The table below holds electron affinity, mean nearest-neighbour distance, ionisation energy and band gap for 12 films with (001) faces that contain chlorine. All values were calculated with r2SCAN using VASP.

| crystal | crystal structure | film | electron affinity (eV) | mean nearest-neighbour distance (Å) | ionisation energy (eV) | band gap (eV) |
|---|---|---|---|---|---|---|
| CsClO4(001) | F-43m | 16.2 Å | 1.16 | 1.7566 | 7.429 | 6.265 |
| CdCl2(001) | Pnnm | 3.9 Å | 4.20 | 2.5252 | 8.228 | 4.025 |
| Rb2CuBr2Cl2(001) | Cmce | 10.7 Å | 5.52 | 2.6226 | 6.341 | 0.826 |
| CaCl2(001) | Pnnm | 6.2 Å | 1.37 | 2.6423 | 6.821 | 5.448 |
| AgCl(001) | rock salt | 5.4 Å | 4.14 | 2.7104 | 6.014 | 1.876 |
| Na2AgCl3(001) | – | 8 Å, Na at the surface | 2.52 | 2.7172 | 5.072 | 2.554 |
| NaCl(001) | rock salt | 14.0 Å | 1.08 | 2.7721 | 7.053 | 5.975 |
| InCl(001) | Cmcm | 6.7 Å | 3.08 | 2.7787 | 5.388 | 2.308 |
| CsAgCl2(001) | Cmcm | 8.3 Å | 2.35 | 2.7912 | 5.641 | 3.291 |
| BaCl2(001) | Pnma | 9.4 Å | 1.19 | 3.0570 | 7.177 | 5.991 |
| TlCl(001) | rock salt | 9.5 Å | 2.60 | 3.1384 | 5.713 | 3.109 |
| CsCl(001) | rock salt | 10.6 Å | 0.71 | 3.4732 | 6.082 | 5.371 |

CdCl2(001) has the highest ionisation energy in the table, 8.228 eV. Na2AgCl3(001) has the lowest, 5.072 eV. In most rows a larger band gap goes with a higher ionisation energy. CsAgCl2(001) and Rb2CuBr2Cl2(001) go against the trend. Band gap: 3.291 eV and 0.826 eV. Ionisation energy: 5.641 eV and 6.341 eV, so the ionisation energy of CsAgCl2(001) is lower. 3 crystals contain silver. Their mean ionisation energy is 5.576 eV, against 6.692 eV for the rest.